## A comparison of maximum atomic spin moment and density of states near the Fermi level in point defects in crystals that contain tellurium

This table reports calculated maximum atomic spin moment and density of states near the Fermi level for 12 point defects in crystals that contain tellurium. All values come from PBEsol calculations performed in VASP.

```
crystal	crystal structure	defect	max. spin moment of an atom (μB)	DOS within 0.4 eV of the Fermi level (states/eV per atom)
Mn2CrTe3	C2/m	Li-doped, cell of 24 atoms	3.8	0.56
ScTe	NiAs type	Ti-doped, +1% biaxial strain in the (0001) plane, cell of 36 atoms	1.0	0.76
MnGaCu2Te4	I-4	Sn-doped, cell of 32 atoms	3.9	0.29
MnTe2	Pa-3	Bi-doped, cell of 24 atoms	3.3	0.82
NiTe2	CdI2 type	Mn-doped, cell of 27 atoms	2.6	0.56
MnCoTe	half-Heusler	Fe-doped, cell of 24 atoms	3.4	0.46
CrTe	NiAs type	5.56% I	3.4	0.67
MnTe	NiAs type	Cd-doped, cell of 36 atoms	3.9	0.43
NbV2Te6	C2/m	Te interstitial, cell of 28 atoms	1.8	0.66
PtTe	NiAs type	Mn-doped, cell of 32 atoms	3.6	0.54
TiVTe4	–	Bi-doped, sheet, cell of 36 atoms	1.3	0.67
Ga2FeTe4	P-42m	Ga vacancy, cell of 27 atoms	2.9	0.55
```

Crystals with a higher density of states near the Fermi level tend to have a smaller maximum atomic spin moment, although the trend is not without exceptions. Bi-doped MnTe2 and the Te interstitial in NbV2Te6 go against this tendency. Bi-doped MnTe2 has the higher density of states near the Fermi level of the two (0.82 states/eV per atom against 0.66 states/eV per atom). Yet its maximum atomic spin moment is larger: 3.3 μB against 1.8 μB. The tendency is also not borne out by CrTe with 5.56% I and Mn-doped NiTe2. In this case the crystal with the higher density of states near the Fermi level, CrTe with 5.56% I at 0.67 states/eV per atom versus 0.56 states/eV per atom, has the larger maximum atomic spin moment, 3.4 μB against 2.6 μB. Taking separately the 5 crystals that contain manganese, one finds a mean maximum atomic spin moment of 3.7 μB for them and of 2.4 μB for the rest. Although CrTe with 5.56% I and the Te interstitial in NbV2Te6 are close in density of states near the Fermi level, at 0.67 states/eV per atom and 0.66 states/eV per atom, their maximum atomic spin moment differs markedly, being 3.4 μB and 1.8 μB respectively.